To get a feel for how such data can be read, we start from a table of 9 crystals that contain carbon. Their band gap, effective hole mass and effective electron mass were calculated with TASK in GPAW 26.7.0. It is important to know that the atomic positions and cell shapes came from an earlier relaxation with PBE. The mean atomic mass is listed only for comparison, since it can be found from the formula without any calculation.

| crystal | band gap (eV) | hole mass (mₑ) | electron mass (mₑ) | mean atomic mass (u) |
|---|---|---|---|---|
| SiPbC2 (P3m1) | 0.51 | 0.2 | 0.105 | 64.8 |
| SnC (P3m1) | 1.18 | 0.2 | 0.088 | 65.4 |
| SiSnC2 (P3m1) | 1.66 | 0.4 | 0.312 | 42.7 |
| GeSiC2 (P3m1) | 2.37 | 0.5 | 0.306 | 31.2 |
| Si3PbC4 (P3m1) | 1.08 | 0.6 | 0.329 | 42.4 |
| SiC (P3m1) | 2.43 | 0.6 | 0.337 | 20.0 |
| SiC (P6_3mc) | 2.95 | 0.7 | 0.328 | 20.0 |
| SrCN2 (R-3m) | 5.81 | 1.1 | 0.829 | 31.9 |
| MgCN2 (R-3m) | 5.26 | 1.2 | 1.063 | 16.1 |

As a rule of thumb for this table, a larger band gap mostly comes with a larger effective hole mass, even if not every pair of crystals follows it. We should not expect the rule to hold for every pair. For SiSnC2 and Si3PbC4, the band gap values are 1.66 eV and 1.08 eV, so SiSnC2 has the larger one, but the effective hole mass values are 0.4 mₑ and 0.6 mₑ, and the effective hole mass of SiSnC2 is smaller. Of all the crystals listed, SrCN2 has the largest band gap (5.81 eV) and SiPbC2 the smallest (0.51 eV).